The table summarizes the substitution energy, distance to the site's neighbours, change in volume per atom and maximum gap near the Fermi level computed for 11 nitrogen-doped crystals, using the PBEsol method as implemented in VASP.

```
crystal,crystal structure,defect,substitution energy (eV),mean distance to neighbours (Å),change in volume (%),max. gap near the Fermi level (eV)
Nb2O5,Pbam,"N-doped, cell of 28 atoms",5.0,1.955,5.758,1.225
Zr2HfGeO8,I-4,"N-doped, cell of 24 atoms",5.3,2.148,1.424,2.665
Nb4Ag2O11,R3c,"N-doped, cell of 34 atoms",4.7,2.050,0.667,1.848
SnO2,rutile,"N-doped, +2% biaxial strain in the (001) plane, cell of 24 atoms",4.5,2.118,0.475,0.812
C,diamond,"N-doped, +0.5% biaxial strain in the (111) plane, cell of 32 atoms",4.0,1.593,0.073,3.397
MgZnO2,Pmmn,"N-doped, −2% biaxial strain in the (010) plane, cell of 32 atoms",5.0,2.083,-0.059,2.199
Ta2O5,Cmmm,"N-doped, cell of 28 atoms",5.3,1.989,-0.149,1.090
MgZn3O4,P3m1,"N-doped, cell of 32 atoms",4.4,1.932,-0.181,0.987
SiC,wurtzite,"N-doped, cell of 36 atoms",0.1,1.908,-0.403,2.240
VPbO3,P4mm,"N-doped, cell of 30 atoms",2.5,1.648,-1.513,0.649
AlGa2InP4,P-4m2,"N-doped, cell of 32 atoms",0.3,2.030,-3.672,0.717
```

A mean substitution energy of 4.6 eV is found for the 8 crystals that contain oxygen, and of 1.5 eV for the others. Crystals with a higher substitution energy tend to show a larger change in volume per atom as well. This tendency is not followed by N-doped Ta2O5 and N-doped Nb4Ag2O11. Although the substitution energy of N-doped Ta2O5 is higher (5.3 eV against 4.7 eV), its change in volume per atom of -0.149 % is smaller than the 0.667 % of N-doped Nb4Ag2O11. Neutral defects are considered, with energies referenced to the pure elements as the source and sink of atoms.